### A computational survey of distance to the site's neighbours and change in volume per atom in point defects in crystals that contain carbon

The table below summarises the distance to the site's neighbours and change in volume per atom of 16 point defects in crystals that contain carbon. All values were obtained from PET-MAD-S 1.6 calculations performed in UPET.

\begin{tabular}{lrrrr}
\hline
crystal & crystal structure & defect & mean distance to neighbours (Å) & change in volume (\%) \\
\hline
C & diamond & P-doped, cell of 32 atoms & 1.71 & 4.5 \\
Ti2CN & P4/mmm & Ge-doped, cell of 32 atoms & 2.33 & 3.8 \\
In2CS & P3m1 & P-doped, cell of 36 atoms & 2.54 & 2.3 \\
WSi4C5 & R3m & Ga-doped, cell of 40 atoms & 1.98 & 1.1 \\
V2CN & P4/mmm & 25\% B & 2.10 & 1.0 \\
TiMo3CN3 & P3m1 & 5.56\% B & 2.18 & 0.8 \\
SiPbC2 & R3m & 14.3\% Bi, −1\% biaxial strain in the (0001) plane & 2.23 & 0.7 \\
TaVC2 & R-3m & 14.3\% Hf & 2.24 & 0.7 \\
SiC & rock salt & 12.5\% Al & 2.07 & 0.6 \\
TaNbCN & R3m & B-doped, cell of 28 atoms & 2.20 & 0.4 \\
TaNb3C4 & C2/m & 6.25\% H & 2.31 & -0.5 \\
MoSi7C8 & R3m & 4.17\% N & 1.91 & -0.5 \\
ZrWCO & R3m & Hf-doped, cell of 28 atoms & 2.23 & -0.8 \\
Mg3TeC & Pm-3m & Se-doped, cell of 40 atoms & 3.11 & -1.0 \\
Zr4Al2CN & P-3m1 & Ti-doped, cell of 32 atoms & 2.17 & -1.1 \\
Si2Ge3Sn2C & Pmm2 & 12.5\% Ga & 2.14 & -1.7 \\
\hline
\end{tabular}

Comparison of the change in volume per atom with the distance to the site's neighbours reveals no consistent trend across these crystals. The distance to the site's neighbours is largest for Se-doped Mg3TeC, at 3.11 Å, and smallest for P-doped C, at 1.71 Å.